The following table collects calculated Fermi velocity and density of states near the Fermi level for 16 crystals of two elements. We obtain them with PBE in SIESTA 5.4.2. Before these calculations, the crystal structures were relaxed with PBEsol. We take the mean atomic mass from the chemical formula. No calculation is needed for it.

| crystal | structure | mean atomic mass (u) | mean Fermi velocity (×10⁵ m/s) | DOS within 0.2 eV of the Fermi level (states/eV per atom) |
|---|---|---|---|---|
| In2Au | antifluorite | 142.20 | 12.2 | 0.334 |
| Hf2Au | I4/mmm | 184.65 | 5.0 | 0.354 |
| TiN | rock salt | 30.94 | 7.3 | 0.404 |
| WC | Cmcm | 97.93 | 7.2 | 0.420 |
| GeSn | I-4m2 | 95.67 | 12.7 | 0.422 |
| NbW2 | CdI2 type | 153.53 | 8.2 | 0.441 |
| NbMo3 | P4/mmm | 95.19 | 7.3 | 0.499 |
| NbRh3 | Cu3Au type | 100.41 | 5.3 | 0.561 |
| Al2Co | P-3m1 | 37.63 | 4.8 | 0.583 |
| CO2 | fluorite | 14.67 | 4.1 | 0.613 |
| LaAu | Cmcm | 167.94 | 4.4 | 0.712 |
| IrMo | P-3m1 | 144.09 | 4.9 | 0.801 |
| RhIr3 | C2/m | 169.89 | 5.7 | 0.970 |
| HfTi3 | Imm2 | 80.52 | 2.7 | 1.033 |
| TaNb | Cmmm | 136.93 | 5.5 | 1.368 |
| TiTa | P-3m1 | 114.41 | 3.0 | 1.407 |

The lowest Fermi velocity belongs to HfTi3 (2.7 ×10⁵ m/s), the highest Fermi velocity to GeSn (12.7 ×10⁵ m/s). Crystals with a higher density of states near the Fermi level mostly have a lower Fermi velocity.

The tendency does not hold for NbMo3 and Hf2Au. Although NbMo3 has a higher density of states near the Fermi level (0.499 states/eV per atom against 0.354 states/eV per atom), its Fermi velocity is higher than that of Hf2Au (7.3 ×10⁵ m/s against 5.0 ×10⁵ m/s). A similar density of states near the Fermi level, 0.420 states/eV per atom for WC and 0.422 states/eV per atom for GeSn, does not bring a similar Fermi velocity. The values are 7.2 ×10⁵ m/s and 12.7 ×10⁵ m/s.